# Computed degree of spin polarisation near the Fermi level, net spin moment per atom and density of states near the Fermi level for crystals of four elements

Using PW91 in VASP 6.6.1, we calculated the degree of spin polarisation near the Fermi level, net spin moment per atom and density of states near the Fermi level of 18 crystals of four elements, and the results are listed below. Before these calculations, the crystal structures were relaxed with PBE. Mean atomic mass needs no calculation of the crystal. It is fixed by the formula.

```
crystal,structure,mean atomic mass (u),degree of spin polarisation (%),net moment per atom (μB),DOS within 0.2 eV of the Fermi level (states/eV per atom)
ZnFeNiAu,Pmm2,94.2,59.84,0.79,0.9
InCoAgSb,Pmn2_1,100.8,18.49,0.11,0.6
HfRuPb2O6,C2/m,79.0,90.95,0.20,0.3
Ba2CuI2Cl4,I4/mmm,81.5,7.43,0.04,0.3
K2InCoF6,Fm-3m,36.6,93.21,0.22,0.9
K2CoAgF6,Fm-3m,35.9,68.40,0.29,1.0
CoPtRu2Si4,Pm,71.1,21.21,0.04,0.4
MnNi3Pt3Ru,P4mm,114.7,14.15,0.83,1.4
Ba2VAlSe6,P4/mmm,82.6,47.60,0.07,0.7
TiSnPb3C3,P3m1,103.0,23.96,0.08,0.6
V3Mn3Ga2N2,P-4m2,48.5,0.78,0.36,0.9
CoCuAuPt,Pmm2,128.6,70.00,0.56,0.9
MnCoNi3Pt3,P4mm,109.4,52.72,1.03,1.2
MgZnFeNi,Pmm2,51.1,39.55,0.71,0.6
TiWCN,P3m1,64.4,4.11,0.13,0.5
Ba2MnCrO6,P-3m1,47.8,78.12,0.36,0.5
TiV3SnC3,P3m1,44.4,13.91,0.22,0.9
MnFeNi3Pt3,P4mm,109.0,33.47,1.17,0.8
```

The 5 crystals that contain nickel have a mean net spin moment per atom of 0.91 μB. The rest average 0.21 μB. On the whole, net spin moment per atom and density of states near the Fermi level go together here: where the net spin moment per atom is larger, the density of states near the Fermi level is usually higher too. Counterexample: MnFeNi3Pt3, net spin moment per atom 1.17 μB, density of states near the Fermi level 0.8 states/eV per atom, against K2CoAgF6, net spin moment per atom 0.29 μB, density of states near the Fermi level 1.0 states/eV per atom. The net spin moment per atom is larger for MnFeNi3Pt3, the density of states near the Fermi level lower.